The table lists the volume per atom and band gap of 16 crystals that contain cadmium, calculated with LDA in SIESTA. The mean atomic mass column is derived from the formula, not from the calculations.

```
crystal                volume per atom (Å³)  mean atomic mass (u)  band gap (eV)
CdCu2O4 (R3m)                          10.9                  43.4            0.0
CdZnS2 (Ima2)                          21.4                  60.5            1.5
CdGeBr2O2 (Pmm2)                       18.1                  62.8            0.0
Zn2Cd4TeS5 (C2)                        23.6                  72.4            1.1
SrCdAsF (P4/nmm)                       19.5                  73.5            1.0
CdSiSbAs (I2_12_12_1)                  26.2                  84.3            0.2
CdHgO2 (P4/mmm)                        13.1                  86.2            0.0
Cd3AsP (Cmme)                          23.6                  88.6            0.0
CdHgS2 (P4/mmm)                        19.6                  94.3            0.0
CdSnAs2 (I-42d)                        27.5                  95.2            0.0
MnZnCdTe3 (Imm2)                       30.2                 102.6            0.2
CdHgSeS (Pmm2)                         26.4                 106.0            0.0
CdTe (P6_422)                          29.8                 120.0            0.2
CdSn3Te4 (P-43m)                       40.8                 122.4            0.0
Cd4Pb2Te3Se3 (P3m1)                    32.9                 123.6            0.5
CdSnPb (Fmmm)                          26.0                 146.1            0.0
```

In general, the volume per atom is larger where the mean atomic mass is higher. The tendency does not hold for CdSnPb and MnZnCdTe3. Although CdSnPb has a higher mean atomic mass, 146.1 u against 102.6 u, its volume per atom of 26.0 Å³ is smaller than the 30.2 Å³ of MnZnCdTe3. The 3 crystals that contain oxygen have a mean volume per atom of 14.0 Å³. The others have a mean volume per atom of 26.7 Å³. Measured volumes are usually slightly larger than those from LDA. The densities calculated here are thus slightly too high. Whether all of these crystals can be made is not shown by the calculations. Some exist only on paper.